We compute the lattice parameter a, density and formation energy of 6 crystals of space group P6_3/mmc that contain selenium with r2SCAN+D3(BJ), using GPAW 26.7.0, and collect the results in the table below. We derive the mean atomic mass from each formula, independently of the calculations.

| crystal | mean atomic mass (u) | a (Å) | density (g/cm³) | formation energy (eV/atom) |
|---|---|---|---|---|
| WSe2 | 113.9 | 3.30 | 9.243 | −0.6294 |
| MoSe2 | 84.6 | 3.30 | 6.888 | −0.7609 |
| NbSe2 | 83.6 | 3.46 | 6.259 | −0.9958 |
| TiSe2 | 68.6 | 3.48 | 5.166 | −1.1666 |
| ZrSe2 | 83.1 | 3.69 | 5.418 | −1.4169 |
| CdSe | 95.7 | 4.57 | 5.899 | −0.6377 |

The density and the lattice parameter a run in opposite directions: where the density is higher, the lattice parameter a is usually smaller. One exception is CdSe: its density is higher than that of TiSe2 (5.899 g/cm³ against 5.166 g/cm³), yet its lattice parameter a is larger (4.57 Å against 3.48 Å).